We report the surface energy, density of states near the Fermi level and work function of 11 films that contain tantalum. The values were obtained from LDA calculations in GPAW.

```
crystal          crystal structure    film  surface energy (J/m²)  DOS within 0.2 eV of the Fermi level (states/eV per atom)  work function (eV)
TiTaSi2(010)                  Cmmm  11.1 Å                  1.597                                                      0.595               4.176
TiTaSi2Ge2(110)               F222   4.2 Å                  1.634                                                      0.402               4.670
TaVF(010)                       Cm   6.1 Å                  1.962                                                      0.841               3.907
Hf2Ta3(100)                   C2/m   6.9 Å                  2.119                                                      1.307               3.535
TiTaSi4(110)                  F222   4.1 Å                  2.265                                                      0.684               4.379
TaMoN2(10-10)                P-3m1   9.9 Å                  2.478                                                      0.396               4.546
HfTaN2(11-20)                P-6m2   6.0 Å                  2.905                                                      0.434               4.272
TaNbN2(11-20)                P-6m2   5.8 Å                  3.445                                                      0.625               4.434
YTaC2(10-10)                  R-3m   4.7 Å                  3.722                                                      0.848               4.171
Ta2NbC3(10-10)               P-3m1   8.1 Å                  3.856                                                      0.378               4.491
Ta2VC3(001)                   Immm   9.1 Å                  3.994                                                      0.570               4.224
```

We find no clear link between the density of states near the Fermi level and the surface energy in this set. The density of states near the Fermi level is almost equal for TaVF(010) (0.841 states/eV per atom) and YTaC2(10-10) (0.848 states/eV per atom), whereas the surface energy is 1.962 J/m² and 3.722 J/m², respectively.